# Table of change in volume per atom, density of states near the Fermi level and distance to the site's neighbours for point defects in crystals that contain hafnium

For each of 10 point defects in crystals that contain hafnium, the change in volume per atom, density of states near the Fermi level and distance to the site's neighbours were calculated with PBEsol using VASP and are given in the table below.

```
crystal     crystal structure                      defect  change in volume (%)  DOS within 0.4 eV of the Fermi level (states/eV per atom)  mean distance to neighbours (Å)
HfV2              cubic Laves  Ta-doped, cell of 24 atoms                -0.832                                                      1.860                             2.98
Hf2Ag                  I4/mmm                      10% Sc                 0.036                                                      0.499                             3.06
Hf4N3                  I4/mmm                       5% Bi                 2.373                                                      0.444                             2.61
HfNi2Si2               I4/mmm  Al-doped, cell of 25 atoms                 1.380                                                      0.434                             2.40
HfTiN2                 P4/mmm  Pb-doped, cell of 32 atoms                 4.043                                                      0.355                             2.39
HfTiSi2                Pmn2_1                    12.5% Zr                 1.228                                                      0.343                             2.68
Zr2HfTi2N5               R-3m                     6.67% C                 0.439                                                      0.340                             2.13
ZrHf5N6                  C2/m                    16.7% Se                11.039                                                      0.340                             2.57
ZrHf2TiN4                Pmmm                     6.25% C                 0.504                                                      0.329                             2.19
Hf3TiC2N2                 R3m                    16.7% Zr                 0.520                                                      0.260                             2.28
```

Crystals with a higher density of states near the Fermi level mostly have a larger distance to the site's neighbours as well. The tendency does not hold for Al-doped HfNi2Si2 and HfTiSi2 with 12.5% Zr. Although Al-doped HfNi2Si2 has the higher density of states near the Fermi level, 0.434 states/eV per atom against 0.343 states/eV per atom, its distance to the site's neighbours of 2.40 Å is smaller than the 2.68 Å of HfTiSi2 with 12.5% Zr. The density of states near the Fermi level ranges from 0.260 states/eV per atom for Hf3TiC2N2 with 16.7% Zr to 1.860 states/eV per atom for Ta-doped HfV2. The 6 crystals that contain nitrogen have a mean density of states near the Fermi level of 0.345 states/eV per atom. The others average 0.784 states/eV per atom.